Calculated band gaps of crystals of space group Pm

Below are 11 crystals of space group Pm with their band gaps, calculated with PBE using FLEUR. Relaxation of the structures was done separately, with rev-vdW-DF2. No calculation was needed for the mean atomic mass. It is fixed by each formula.

```
crystal       band gap (eV)  mean atomic mass (u)
Ge2Sn2Te3Se            0.17                105.56
Ge8Se7S                0.72                 72.87
Ge3SnSe4               0.58                 81.56
Ge7SnTe2Se5S           0.52                 81.83
Ge4TeSe2S              0.63                 76.02
Ge4TeSeS2              0.69                 70.15
Sn4SeS3                0.66                 81.25
MoTeSe                 0.66                100.84
Ge3SnTe2Se2            0.00                 93.72
Ge7SnTe3Se5            0.39                 87.80
Ge3SnS4                0.95                 58.10
```

The range of band gap runs from 0.00 eV for Ge3SnTe2Se2 up to 0.95 eV for Ge3SnS4. Where the mean atomic mass is higher, the band gap is usually smaller. The tendency does not hold for MoTeSe and Ge7SnTe2Se5S. With 100.84 u, MoTeSe has a higher mean atomic mass than Ge7SnTe2Se5S (81.83 u), while its band gap, 0.66 eV, is larger than that of Ge7SnTe2Se5S (0.52 eV). Crystals that contain sulfur (6 of them) average 0.69 eV in band gap, against 0.36 eV for the remainder.